Calculated volume per atom and density of crystals that contain scandium

The table below gives volume per atom and density for 15 crystals that contain scandium, calculated with PBE using the unnamed code. The mean atomic mass in the table is not a result of the calculations. It follows directly from the formula.

```
crystal	structure	volume per atom (Å³)	density (g/cm³)	mean atomic mass (u)
ScAl7N8	P3m1	11.1	3.2	22
ScAl3N4	P3m1	11.1	3.4	23
ScAlN2	P3m1	11.5	3.6	25
ScAl3	Cmmm	18.1	2.9	31
ScS4	P-3m1	23.6	2.4	35
Sc4BP3	P4/mmm	17.9	3.3	35
Sc4S3	R-3m	19.1	3.4	39
Sc5Al	P-3m1	23.4	3.0	42
Sc2SnS	P-3m1	21.1	4.7	60
Sc4PbF2	P6/mmm	32.2	3.1	61
Sc5SbSe2	P6/mmm	40.4	2.6	63
Lu2ScN3	P-6m2	15.7	7.7	73
ScBiTe3S	P4/mmm	32.8	5.6	111
Cs3Sc2I9	P6_3/mmc	47.8	4.0	116
ScPt3S	P4mm	18.1	12.1	132
```

Across the table, a larger volume per atom tends to go with a higher mean atomic mass. ScS4 and Lu2ScN3 go against this tendency. ScS4 has the larger volume per atom of the two (23.6 Å³ against 15.7 Å³), yet its mean atomic mass (35 u) is lower than that of Lu2ScN3 (73 u).